### Density of states near the Fermi level and Fermi velocity of crystals that contain aluminium

This table holds density of states near the Fermi level and Fermi velocity for 10 crystals that contain aluminium. The calculations used revPBE as implemented in FLEUR MaX-R8.1. The relaxed structures come from PBEsol.

```
crystal    structure  DOS within 0.2 eV of the Fermi level (states/eV per atom)  mean Fermi velocity (×10⁵ m/s)
AlRu       CsCl type                                                       0.78                             5.6
AlPt3     Cu3Au type                                                       0.66                             3.9
TiTaAl2       I4/mmm                                                       0.61                             4.3
AlNi         WC type                                                       0.38                             6.2
AlAg            Cmmm                                                       0.27                            10.2
AlCo       CsCl type                                                       0.40                             2.9
AlFe2Ir       P4/mmm                                                       0.91                             2.5
Al2RhOs      Heusler                                                       0.30                             8.3
MnAlFeCo       F-43m                                                       0.99                             1.0
TiAl2Ag       P4/mmm                                                       0.48                             4.6
```

In density of states near the Fermi level, AlAg sits at the bottom with 0.27 states/eV per atom. MnAlFeCo sits at the top with 0.99 states/eV per atom. In most cases, the crystal with the higher density of states near the Fermi level has the lower Fermi velocity. AlRu is an exception. Its density of states near the Fermi level is higher than that of AlCo (0.78 states/eV per atom against 0.40 states/eV per atom), but its Fermi velocity is higher (5.6 ×10⁵ m/s against 2.9 ×10⁵ m/s).